**Calculated band gaps of crystals that contain germanium**

Calculations with PBE in PySCF gave the band gaps of 13 crystals that contain germanium, which are listed here. The calculations used structures previously relaxed with PBEsol. The mean atomic mass is not a calculated result but follows from the formula.

```
crystal             band gap (eV)  mean atomic mass (u)
TiGeO4 (Pnc2)                2.43                    31
TiGe2O6 (C2)                 3.97                    32
ZrSiGeSnO8 (Pm)              1.76                    37
Ge2SnO6 (C222)               2.55                    40
Si5Ge2Sn (Amm2)              0.00                    51
Si2GeSn (R3m)                0.00                    62
Ru2SiGe (P2_1)               0.15                    76
GeTe (R3m)                   0.38                   100
Ge2Sb2Te3Se2 (Cm)            0.00                   103
Hf2SiGeTe2 (P-4m2)           0.00                   119
Ge2Bi2Te5 (Cm)               0.18                   133
LaAuGe (P6_3mc)              0.00                   136
Ta2GeSn (P-6m2)              0.00                   138
```

Averaged over the 4 crystals that contain oxygen, the band gap is 2.68 eV, against 0.08 eV for the rest. As a rule, though with exceptions, the crystals with a larger band gap have a lower mean atomic mass. The tendency does not hold for Ge2Bi2Te5 and Si5Ge2Sn. Although Ge2Bi2Te5 has the larger band gap, 0.18 eV compared with 0.00 eV, its mean atomic mass of 133 u is higher than the 51 u of Si5Ge2Sn. Measured band gaps are usually larger than those obtained with PBE.